# Antimony-doped crystals that contain sulfur: calculated change in volume per atom and density of states near the Fermi level

Using PBE+D3(BJ) in VASP, we calculate the change in volume per atom and density of states near the Fermi level for each of 18 antimony-doped crystals that contain sulfur. The table shows the values.

| crystal | crystal structure | defect | change in volume (%) | DOS within 0.4 eV of the Fermi level (states/eV per atom) |
|---|---|---|---|---|
| HfTeS | P3m1 | Sb-doped, cell of 27 atoms | -0.6 | 0.262 |
| Pt2TeSe2S | Pm | Sb-doped, cell of 24 atoms | -0.4 | 0.281 |
| ReMoSn2S8 | Pmm2 | Sb-doped, cell of 24 atoms | -0.3 | 0.343 |
| Pt4Te3Se3S2 | P3m1 | Sb-doped, cell of 36 atoms | -0.2 | 0.304 |
| Sn2TeSe2S | P3m1 | Sb-doped, −1% biaxial strain in the (0001) plane, cell of 24 atoms | -0.1 | 0.299 |
| TiSnTe2S2 | P3m1 | Sb-doped, cell of 24 atoms | 0.2 | 0.515 |
| Hf3TeSe3S2 | P3m1 | Sb-doped, cell of 36 atoms | 0.5 | 0.228 |
| Hf2NbTe4S2 | P3m1 | Sb-doped, cell of 36 atoms | 0.5 | 0.467 |
| Hf3ReS8 | P-6m2 | Sb-doped, cell of 36 atoms | 0.6 | 0.307 |
| NbSnSe2S2 | P3m1 | Sb-doped, cell of 24 atoms | 0.9 | 0.352 |
| TaMoSe3S | P3m1 | Sb-doped, cell of 24 atoms | 1.6 | 0.380 |
| MoSnSe2S2 | P3m1 | Sb-doped, cell of 24 atoms | 2.1 | 0.229 |
| Sn2TeSeS2 | P3m1 | Sb-doped, −2% biaxial strain in the (0001) plane, cell of 24 atoms | 2.2 | 0.299 |
| NbW2MoS8 | P-6m2 | Sb-doped, cell of 36 atoms | 2.5 | 0.265 |
| TiMoSeS3 | P3m1 | Sb-doped, cell of 24 atoms | 2.5 | 0.354 |
| NbWMo2S8 | P3m1 | Sb-doped, cell of 36 atoms | 2.5 | 0.269 |
| TaWSe3S | P3m1 | Sb-doped, cell of 24 atoms | 2.6 | 0.266 |
| TaMoSeS3 | P3m1 | Sb-doped, cell of 24 atoms | 4.1 | 0.458 |

Sorting by density of states near the Fermi level leaves the change in volume per atom without a clear pattern. Among the crystals that contain tantalum, 3 in all, the mean change in volume per atom is 2.8 %. For the rest it is 0.9 %. A close match in density of states near the Fermi level (0.467 states/eV per atom for Sb-doped Hf2NbTe4S2, 0.458 states/eV per atom for Sb-doped TaMoSeS3) does not carry over to the change in volume per atom, which is 0.5 % for Sb-doped Hf2NbTe4S2 and 4.1 % for Sb-doped TaMoSeS3.